Computed effective hole mass, Poisson's ratio and lattice parameter a of crystals of space group P-42m

The following table gives the effective hole mass, Poisson's ratio and lattice parameter a of 6 crystals of space group P-42m. The values are results of PBEsol calculations carried out in GPAW.

| crystal | hole mass (mₑ) | Poisson's ratio | a (Å) |
|---|---|---|---|
| Li2HgI4 | 0.6 | 0.3211 | 6.34 |
| Cd4Te2SeS | 0.1 | 0.3602 | 6.22 |
| Cd4TeSe2S | 0.2 | 0.3640 | 6.11 |
| ZnIn2Se4 | 0.3 | 0.2767 | 5.73 |
| ZnIn2S4 | 0.4 | 0.2754 | 5.52 |
| Ga5CuS8 | 1.3 | 0.2509 | 5.19 |

On the whole, the effective hole mass is smaller where the Poisson's ratio is higher. The tendency fails for Li2HgI4 relative to ZnIn2Se4: the Poisson's ratio is higher for Li2HgI4 (0.3211, as against 0.2767), whereas the effective hole mass is larger (0.6 mₑ, as against 0.3 mₑ). Dividing the table by whether the crystals contain selenium gives a mean effective hole mass of 0.2 mₑ for the 3 that do and 0.8 mₑ for those that do not.